### Comparison of crystals of four elements by formation energy, mean nearest-neighbour distance and density

Runs with PBEsol in GPAW give the formation energy, mean nearest-neighbour distance and density of 13 crystals of four elements shown below. The calculations do not produce the mean atomic mass. The formula determines it.

```
crystal      structure  formation energy (eV/atom)  mean atomic mass (u)  mean nearest-neighbour distance (Å)  density (g/cm³)
Si4Ge3Sn2C3       P3m1                      0.4326                 50.31                                 2.14              4.8
Si4Ge2Sn3C5         Cm                      0.3784                 48.13                                 2.04              5.3
TaWMo2C4         P-6m2                     -0.0699                 75.59                                 2.08             10.4
ZnAu2SnS4          I-4                     -0.2685                 88.28                                 2.38              6.6
Ta3Al2Mo3C4       P3m1                     -0.4412                 77.73                                 2.25             10.2
Ta3Nb4VC4         P3m1                     -0.5695                 84.45                                 2.16             10.5
Mg2HgSe2S        I-4m2                     -0.9371                 73.20                                 2.53              4.7
Cs2CdHgBr6       Fm-3m                     -1.2745                105.82                                 2.97              5.2
Nb2AgBiO6         Pmm2                     -1.8785                 59.87                                 2.04              8.0
InBTeF4          F-43m                     -1.9432                 47.03                                 1.90              5.2
RbKRhF6          F-43m                     -2.1785                 37.94                                 2.16              3.8
LaV2InO8         I-4m2                     -2.4569                 40.30                                 1.81              4.9
La4Zr2HfO12        R-3                     -3.5384                 58.35                                 2.13              7.2
```

Crystals with a larger mean nearest-neighbour distance tend to have a higher mean atomic mass as well. Compare RbKRhF6 with Nb2AgBiO6: the mean nearest-neighbour distance of RbKRhF6 is larger at 2.16 Å (against 2.04 Å), but its mean atomic mass of 37.94 u is lower than the 59.87 u of Nb2AgBiO6. Another case: Mg2HgSe2S shows a larger mean nearest-neighbour distance than Ta3Nb4VC4 does (2.53 Å and 2.16 Å), and still its mean atomic mass, at 73.20 u, is lower than the 84.45 u of Ta3Nb4VC4. Of all entries, LaV2InO8 shows the smallest mean nearest-neighbour distance, 1.81 Å, and Cs2CdHgBr6 the largest mean nearest-neighbour distance, 2.97 Å. Whether every crystal listed can be made remains open, since calculations of this kind do not show it. Some exist only on paper.